**Table of gap between filled and empty levels and maximum atomic spin moment for indium-doped crystals**

The following gap between filled and empty levels and maximum atomic spin moment of 18 indium-doped crystals were calculated with the unnamed code at the HSE06 level. All crystal structures are those relaxed with r2SCAN before the present runs.

| crystal | crystal structure | defect | gap between filled and empty levels (eV) | max. spin moment of an atom (μB) |
|---|---|---|---|---|
| GeS2 | Fdd2 | In-doped, cell of 36 atoms | 0.000 | 0.13 |
| ZnGeO3 | Pnma | In-doped, cell of 40 atoms | 0.000 | 0.17 |
| BaTiO3 | Amm2 | In-doped, cell of 40 atoms | 0.000 | 0.11 |
| ZnSiO3 | R-3 | In-doped, cell of 40 atoms | 0.000 | 0.12 |
| CdSnO3 | R-3 | In-doped, cell of 40 atoms | 0.000 | 0.13 |
| SrZrO3 | Pnma | In-doped, cell of 40 atoms | 0.000 | 0.14 |
| ZrSiO4 | I4_1/a | In-doped, cell of 60 atoms | 0.058 | 0.12 |
| CaTiGeO5 | C2/c | In-doped, cell of 32 atoms | 0.191 | 0.32 |
| Zn4SeS3 | P-43m | In-doped, cell of 32 atoms | 0.282 | 0.18 |
| MgMoO4 | C2/m | In-doped, cell of 24 atoms | 0.298 | 0.41 |
| Mg2SiO4 | spinel | In-doped, cell of 56 atoms | 0.694 | 0.23 |
| TiZnO3 | R-3 | In-doped, cell of 40 atoms | 0.860 | 0.55 |
| MgCN2 | R-3m | In-doped, cell of 64 atoms | 0.882 | 0.28 |
| HfTiPb2O6 | I4mm | In-doped, cell of 40 atoms | 1.343 | 0.19 |
| ZrTiPb2O6 | P4mm | In-doped, cell of 30 atoms | 1.436 | 0.18 |
| CaSO4 | Cmcm | In-doped, cell of 48 atoms | 1.602 | 0.30 |
| CaV2O5 | Pmmn | In-doped, cell of 32 atoms | 1.860 | 0.79 |
| Sr2Ti3O8 | C2/m | In-doped, cell of 26 atoms | 2.071 | 0.50 |

The mean gap between filled and empty levels is 0.064 eV for the 3 crystals that contain germanium and 0.759 eV for all others. A larger gap between filled and empty levels generally goes with a larger maximum atomic spin moment across these crystals. In-doped ZrTiPb2O6 and In-doped CaTiGeO5 go against this tendency: In-doped ZrTiPb2O6 has the larger gap between filled and empty levels (1.436 eV against 0.191 eV), yet its maximum atomic spin moment is smaller (0.18 μB against 0.32 μB).